The band gaps of crystals that contain yttrium from calculation

Listed in the table are the band gaps of 15 crystals that contain yttrium, computed with PBE using the SIESTA code. Before these calculations, the structures had been relaxed with another method, LDA. Do not mistake the mean atomic mass for a computed property, because it comes straight from the formula of each crystal.

```
crystal             band gap (eV)  mean atomic mass (u)
YSc3InN5 (Cm)                 0.7                  40.9
YNbSiGeO8 (I-4m2)             3.0                  34.2
YScTa2O8 (C2)                 3.8                  52.0
Y2Si3O9 (P6_3/mcm)            4.9                  29.0
YCoO3 (R-3c)                  0.3                  39.2
LaYO3 (Cm)                    3.3                  55.2
LaYSc2O6 (P-3m1)              3.3                  41.4
LaYTa2O8 (P2)                 4.0                  59.8
YTaO4 (P2/c)                  4.0                  55.6
YIr2Si2 (I4/mmm)              0.0                 105.9
YScTa2O8 (P2)                 4.1                  52.0
Y3In5N8 (Cmm2)                1.2                  59.6
LuYN2 (P4/mmm)                0.0                  73.0
LuYTa2O8 (P2)                 4.0                  62.8
LaYO3 (P-3m1)                 3.9                  55.2
```

A similar mean atomic mass does not guarantee a similar band gap. YSc3InN5 has 40.9 u and LaYSc2O6 has 41.4 u, yet their band gap values are 0.7 eV and 3.3 eV. There is no obvious tendency connecting mean atomic mass and band gap in this table, so one cannot be used to guess the other. The mean band gap is 3.5 eV for the 11 crystals that contain oxygen and 0.5 eV for all other crystals in the table.

As a rule, band gaps from PBE are smaller than measured band gaps.